# Data set on point defects in crystals that contain cobalt: density of states near the Fermi level and maximum atomic spin moment

This section reports the density of states near the Fermi level and maximum atomic spin moment of 12 point defects in crystals that contain cobalt. The values were calculated with FLEUR, using PW91. The crystal structures used here had previously been relaxed with PBEsol.

```
crystal,crystal structure,defect,DOS within 0.4 eV of the Fermi level (states/eV per atom),max. spin moment of an atom (μB)
NbCo4Mo,F-43m,25% Fe,1.412,1.783
MnCo6Pt,P4/mmm,16.7% Zn,1.205,2.843
Co2NiCu,Pmm2,25% Pt,1.086,1.720
CoNiCu,P3m1,25% Li,1.044,1.597
Co2B,I4/mcm,25% Pd,1.042,0.975
FeCo2Ni,P4/mmm,12.5% Cu,1.016,2.624
Fe3Co4Ni5,Pmm2,25% Au,0.818,2.876
ZrVCoSi2,I-4m2,25% Ge,0.816,0.869
SrCo2P2,I4/mmm,25% Sb,0.696,0.416
TiCo2Sn,Heusler,25% Ni,0.694,1.104
AlCo,CsCl type,25% Ni,0.517,0.263
Al3CoNiIr,P4mm,16.7% Ge,0.412,0.494
```

Of the crystals listed, NbCo4Mo with 25% Fe has the highest density of states near the Fermi level, 1.412 states/eV per atom, and Al3CoNiIr with 16.7% Ge has the lowest density of states near the Fermi level, 0.412 states/eV per atom. When the crystals are compared in pairs, the one with the larger maximum atomic spin moment usually also has the higher density of states near the Fermi level. Compare Fe3Co4Ni5 with 25% Au and Co2NiCu with 25% Pt: the maximum atomic spin moment is larger for Fe3Co4Ni5 with 25% Au (2.876 μB against 1.720 μB), whereas the density of states near the Fermi level of Fe3Co4Ni5 with 25% Au is lower (0.818 states/eV per atom against 1.086 states/eV per atom). This does not follow the tendency.